Table of density of states near the Fermi level and Fermi velocity for crystals with the rock-salt structure

The values in the table are computed ones: the density of states near the Fermi level and Fermi velocity of 18 crystals with the rock-salt structure, from LDA runs in Elk. We did not relax the structures with the same method. They had been relaxed with r2SCAN before these calculations.

| crystal | DOS within 0.2 eV of the Fermi level (states/eV per atom) | mean Fermi velocity (×10⁵ m/s) |
|---|---|---|
| TiC | 0.15 | 5.53 |
| CdO | 0.25 | 2.27 |
| ZnS | 0.27 | 3.75 |
| TaC | 0.31 | 9.57 |
| NbC | 0.37 | 8.01 |
| TiN | 0.42 | 7.09 |
| GaSe | 0.42 | 9.87 |
| AuBr | 0.46 | 4.71 |
| YS | 0.46 | 8.62 |
| NbN | 0.50 | 8.24 |
| YSe | 0.52 | 8.13 |
| ScS | 0.54 | 7.10 |
| InAs | 0.59 | 8.49 |
| YTe | 0.61 | 7.48 |
| NiSb | 0.64 | 8.75 |
| AgF | 0.66 | 1.83 |
| TiSb | 1.09 | 3.38 |
| CeN | 1.39 | 2.06 |

The highest Fermi velocity belongs to GaSe (9.87 ×10⁵ m/s), the lowest Fermi velocity to AgF (1.83 ×10⁵ m/s). We looked for a trend between the Fermi velocity and the density of states near the Fermi level here and found none worth stating. The Fermi velocity falls step by step in the series YS 8.62 ×10⁵ m/s, YSe 8.13 ×10⁵ m/s, YTe 7.48 ×10⁵ m/s, where only one element changes, each time to the one below it in the same group.